## Values of minimum direct gaps obtained for crystals that contain niobium

The following table contains the minimum direct gaps of 16 crystals that contain niobium. These values were obtained by calculation with PBEsol, run in VASP 6.6.1. The structures used here had previously been relaxed with PBE. The mean atomic mass given in the table was not a result of the calculations but followed from the chemical formula.

```
crystal	minimum direct gap (eV)	mean atomic mass (u)
Sr4NbBiO8 (C2/m)	1.1	55.74
NbAlFe2 (Heusler)	0.2	57.89
LiNbO3 (R3c)	3.5	29.57
Sr2ScNbO6 (P4/mmm)	0.9	40.91
NbBrO2 (P4/mmm)	1.5	51.20
Cs4NbBiBr12 (R-3m)	0.5	99.58
Li2Nb2PbO7 (I4/mmm)	2.2	43.24
YNbO4 (P2/c)	3.7	40.97
Ba4TaNbAl2O12 (I4/mmm)	0.6	53.46
KNbS3 (R3m)	1.3	45.64
Sr4ScNbO8 (C2/m)	2.3	44.02
LiNbO3 (R-3c)	2.4	29.57
TaNbAl2N4O2 (P1)	2.9	41.58
LaNbO4 (P-4m2)	2.1	49.30
Nb2Pd3S8 (Pbam)	0.9	58.58
Nb2O5 (C2/c)	2.7	37.97
```

On the whole, where the mean atomic mass was higher, the minimum direct gap was smaller. One exception was LaNbO4, whose mean atomic mass of 49.30 u was higher than the 40.91 u of Sr2ScNbO6, while its minimum direct gap, 2.1 eV, was larger than that of Sr2ScNbO6, 0.9 eV. Although their mean atomic mass was almost identical, 40.91 u for Sr2ScNbO6 and 41.58 u for TaNbAl2N4O2, the two differed clearly in minimum direct gap, with 0.9 eV against 2.9 eV.